The density of states near the Fermi level, outward shift of the neighbours, defect formation energy and maximum shift of a host atom in this table were calculated for 9 point defects in crystals that contain germanium with rev-vdW-DF2. The calculations were run in CP2K.

| crystal | crystal structure | defect | DOS within 0.4 eV of the Fermi level (states/eV per atom) | mean outward shift of neighbours (Å) | defect formation energy (eV) | max. shift of a host atom (Å) |
|---|---|---|---|---|---|---|
| Ge | R-3 | Ge vacancy (site 1 of 2), cell of 31 atoms | 0.3 | -0.104 | 1.1 | 0.695 |
| SiGeSn2 | P3m1 | Si-on-Sn antisite (next to 3 Ge and 1 Si), cell of 32 atoms | 0.2 | -0.176 | 0.1 | 0.179 |
| NbW2Si5Ge | Cm | Ge-on-W antisite (next to 2 Ge and 8 Si), cell of 27 atoms | 0.3 | 0.104 | 4.1 | 0.157 |
| PtGeSb2Te5 | P3m1 | Sb vacancy (site 2 of 2), cell of 35 atoms | 0.5 | -0.116 | -0.5 | 0.207 |
| Si5Ge2SnC4 | Cm | Ge vacancy (next to 4 Si), cell of 23 atoms | 0.1 | -0.280 | 0.2 | 0.788 |
| W4Si5Ge3 | Amm2 | W vacancy (next to 6 Ge and 4 Si), cell of 23 atoms | 0.3 | -0.040 | 2.2 | 0.104 |
| Si2Ge5C | P3m1 | C vacancy, cell of 31 atoms | 0.2 | -0.230 | -2.3 | 1.531 |
| GeSn | P3m1 | Sn vacancy (site 2 of 4), cell of 31 atoms | 0.3 | -0.525 | 1.7 | 0.533 |
| LaAlGe | P-6m2 | La vacancy, cell of 23 atoms | 0.4 | -0.130 | 3.7 | 0.435 |

In general, the maximum shift of a host atom tends to be smaller where the outward shift of the neighbours is larger, though not in every case. The Ge vacancy in Ge goes against this trend. Its outward shift of the neighbours is larger than that of the Si-on-Sn antisite in SiGeSn2, -0.104 Å against -0.176 Å. Yet its maximum shift of a host atom is larger, 0.695 Å against 0.179 Å. At 1.531 Å, the maximum shift of a host atom of the C vacancy in Si2Ge5C is the largest listed here. The smallest value, 0.104 Å, is that of the W vacancy in W4Si5Ge3.

The energies listed are for neutral defects, where atoms are exchanged with the pure elements.